**Calculated defect formation energy and maximum gap near the Fermi level of point defects in crystals that contain oxygen**

Listed: 9 point defects in crystals that contain oxygen, with their defect formation energy and maximum gap near the Fermi level from PBE calculations in GPAW 26.7.0.

| crystal | crystal structure | defect | defect formation energy (eV) | max. gap near the Fermi level (eV) |
|---|---|---|---|---|
| YNbO4 | P2_1 | O vacancy (site 1 of 4), cell of 23 atoms | 5.20 | 2.747 |
| MgZn3O4 | P3m1 | O vacancy (site 2 of 4), cell of 31 atoms | 5.23 | 0.885 |
| Hf3TiO8 | I-42m | O vacancy (4-fold site), cell of 23 atoms | 5.55 | 2.576 |
| SiGe2SnO8 | Pmmm | Sn-on-Ge antisite (site 2 of 2), cell of 36 atoms | 0.63 | 1.379 |
| Cd3SiO5 | P4/nmm | O vacancy (1-fold site), cell of 35 atoms | 2.36 | 1.163 |
| Zn2SnO4 | spinel | Zn-on-Sn antisite, cell of 28 atoms | 3.17 | 0.720 |
| AlInO3 | C2/m | Al-on-In antisite, cell of 30 atoms | -2.95 | 2.295 |
| Mg5Zn2O7 | C2/m | Zn-on-Mg antisite (site 3 of 3), cell of 28 atoms | 2.82 | 2.599 |
| MgCdSn2O6 | R3 | O interstitial, cell of 41 atoms | 1.77 | 1.359 |

The maximum gap near the Fermi level does not follow the defect formation energy in any clear way. Average maximum gap near the Fermi level of the 3 crystals that contain tin: 1.153 eV. Of the others: 2.044 eV.

Of all entries, the O vacancy in YNbO4 has the largest maximum gap near the Fermi level and the Zn-on-Sn antisite in Zn2SnO4 the smallest: 2.747 eV and 0.720 eV. The O vacancy in YNbO4 and the O vacancy in MgZn3O4: defect formation energy 5.20 eV and 5.23 eV, maximum gap near the Fermi level 2.747 eV and 0.885 eV. Almost equal in the one, clearly apart in the other.